The table below gives the longitudinal speed of sound, elastic constant C44 and elastic constant C11 of 13 crystals that contain molybdenum, calculated with PET-MAD-S 1.6 in UPET 0.3.1.

```
crystal,structure,longitudinal speed of sound (km/s),C44 (GPa),C11 (GPa)
ZrWMo4N6,P3m1,7.27,235,446
Nb2Mo3,I4/mmm,5.01,50,272
ZrMoCN,P3m1,7.86,174,425
Nb2MoCN2,P3m1,7.99,183,503
Cu2RuMo,P4/mmm,4.87,90,275
Nb5MoAs3C3,P3m1,6.36,105,305
MoB2,P6_3/mmc,8.50,203,502
VMo2N3,R32,7.51,132,462
Nb7Mo,Pm-3,4.86,41,224
Mo4Ge3Sn,R3m,4.52,37,206
WMoSiC,P3m1,6.50,183,416
Li6MoO6,R-3,7.26,69,151
IrMo7,Pm-3,5.48,73,419
```

The highest longitudinal speed of sound in the table belongs to MoB2, at 8.50 km/s, and the lowest to Mo4Ge3Sn, at 4.52 km/s. A higher elastic constant C44 usually goes with a higher longitudinal speed of sound in this table. This is a tendency, and it has exceptions.

A counterexample is ZrWMo4N6, which has a higher elastic constant C44 than Nb2MoCN2 (235 GPa against 183 GPa) and still a longitudinal speed of sound that is lower (7.27 km/s against 7.99 km/s). The same thing happens for WMoSiC and VMo2N3. Although WMoSiC has the higher elastic constant C44 of the two (183 GPa compared with 132 GPa), its longitudinal speed of sound (6.50 km/s) is lower than that of VMo2N3 (7.51 km/s). It helps to group the crystals. Those that contain nitrogen, 4 in all, have a mean longitudinal speed of sound of 7.66 km/s, while the others come to 5.93 km/s.